This table presents the lattice parameter a, density and band gap of 8 crystals of space group P6_222. The values were computed with r2SCAN+D3(BJ) using the unnamed code.

```
crystal   a (Å)  density (g/cm³)  band gap (eV)
TiO2     5.6948              2.3           3.93
SiO2     5.0486              2.5           6.31
CO2      4.2402              3.0           7.12
GeO2     5.3540              3.6           4.08
SnO2     5.9656              3.7           2.65
VSi2     4.5011              4.8           0.00
ZnSe     3.9378              5.9           1.32
MoSi2    4.5597              6.4           0.15
```

- As a rule, those crystals whose band gap is larger have a density that is lower.
- An exception is CO2 compared with TiO2. Its band gap is larger: 7.12 eV versus 3.93 eV. Its density is higher: 3.0 g/cm³ versus 2.3 g/cm³.
- The 5 crystals that contain oxygen have a mean density of 3.0 g/cm³, compared with 5.7 g/cm³ for the others.